Crystals that contain chromium: band gap on the k-point mesh, formation energy and volume per atom

Listed below are 14 crystals that contain chromium with their band gap on the k-point mesh, formation energy and volume per atom. The values were calculated in VASP at the PBE+U level. Zero stands for any gap under 0.1 eV. The mean atomic mass was obtained from the formula of each crystal, not from the calculations.

| crystal | mean atomic mass (u) | gap on the k-point mesh (eV) | formation energy (eV/atom) | volume per atom (Å³) |
|---|---|---|---|---|
| ScCrO3 (Pnma) | 28.99 | 2.68 | -3.128 | 10.4 |
| Li2Cr3WO8 (Cmc2_1) | 34.41 | 2.27 | -2.345 | 10.6 |
| ScCr3CuO8 (P6_3mc) | 30.19 | 0.00 | -2.259 | 11.1 |
| LiDyCrO4 (Pmmn) | 40.78 | 0.68 | -2.773 | 11.3 |
| Zn4CrGaO7 (P6_3/mmc) | 38.09 | 1.37 | -1.969 | 11.7 |
| Cr2Cd3O7 (Cmcm) | 46.10 | 0.65 | -1.629 | 11.8 |
| Ba2LaCr3O9 (C2) | 47.57 | 0.68 | -2.744 | 12.4 |
| Y2CrAg3F12 (P3) | 43.41 | 1.45 | -2.959 | 13.0 |
| VCr3F12 (I4/mmm) | 27.18 | 1.68 | -3.074 | 14.8 |
| KCr3As5O19 (Cm) | 31.20 | 0.00 | -1.762 | 15.3 |
| KCrAgF6 (Imma) | 34.77 | 0.00 | -2.544 | 15.7 |
| CsCrCoF6 (C2/m) | 39.76 | 2.61 | -2.893 | 16.3 |
| RbCrSiO4 (Cc) | 32.79 | 1.93 | -2.560 | 16.4 |
| Eu2Cr2MoSi4 (P2_1/c) | 68.47 | 0.00 | -0.198 | 17.4 |

Although KCrAgF6 and RbCrSiO4 were almost equal in formation energy (-2.544 eV/atom and -2.560 eV/atom), their band gap on the k-point mesh was not: 0.00 eV for KCrAgF6 and 1.93 eV for RbCrSiO4. In most cases, a higher formation energy went with a smaller band gap on the k-point mesh. One counterexample was Li2Cr3WO8, whose formation energy of -2.345 eV/atom was higher than that of LiDyCrO4, at -2.773 eV/atom. Its band gap on the k-point mesh, 2.27 eV, was nevertheless larger than the 0.68 eV found for LiDyCrO4.